### Calculated values of minimum direct gap and ionisation energy for films with (100) faces that contain oxygen

For 11 films with (100) faces that contain oxygen, the table gives the minimum direct gap and ionisation energy. The values come from calculations with PBEsol, carried out in VASP.

```
crystal       crystal structure                     film  minimum direct gap (eV)  ionisation energy (eV)
SiO2(100)                  P2_1                    8.7 Å                      5.3                     8.3
SnO2(100)              P4_2/mnm                   11.9 Å                      1.4                     8.1
TiSiO4(100)                Cmmm                    9.4 Å                      0.7                     7.5
YTaO4(100)                 P2_1                   10.2 Å                      2.9                     6.8
MgSiO3(100)                C2/m                   20.7 Å                      3.3                     6.5
ZrO2(100)              P4_2/nmc                    3.6 Å                      3.6                     6.1
CsCNO(100)                 Pnma                    3.9 Å                      4.6                     5.9
ZnO(100)                      –  11 Å, Zn at the surface                      1.0                     5.7
LiInO2(100)            I4_1/amd                    8.7 Å                      2.0                     5.6
MgZn3O4(100)               Imm2                    6.9 Å                      1.3                     5.4
NaNO2(100)                 Imm2                    5.3 Å                      2.3                     5.3
```

Among these crystals, SiO2(100) reaches the highest ionisation energy. The crystal with the lowest ionisation energy is NaNO2(100). No clear trend links the ionisation energy to the minimum direct gap here. Of the crystals in the table, 3 contain silicon. Their ionisation energy averages 7.4 eV, against 6.1 eV for the others.